The table gives lattice parameter a and density of 9 crystals of space group Pm-3m that contain oxygen. These are calculated values, obtained with LDA in VASP 6.6.1. Mean atomic mass comes from the chemical formula, not from the calculations. Volumes from LDA usually come out slightly below measured values, and densities slightly above.

```
crystal  a (Å)  density (g/cm³)  mean atomic mass (u)
Li3ClO    3.76              2.2                  14.5
Mg3SiO    4.14              2.7                  23.4
CuO4      3.57              4.7                  25.5
TiO       4.00              5.0                  31.9
Na3BrO    4.45              3.1                  33.0
Mg3SnO    4.28              4.4                  41.5
Rb3ClO    5.28              3.5                  61.6
Ca3PbO    4.74              5.4                  68.7
Sr3SnO    5.03              5.2                  79.5
```

The lattice parameter a of Rb3ClO is the largest in the set (5.28 Å). The lattice parameter a of CuO4 is the smallest (3.57 Å). In most cases, a higher mean atomic mass goes with a larger lattice parameter a. An exception: CuO4 has a higher mean atomic mass than Li3ClO (25.5 u, 14.5 u), but a smaller lattice parameter a (3.57 Å, 3.76 Å).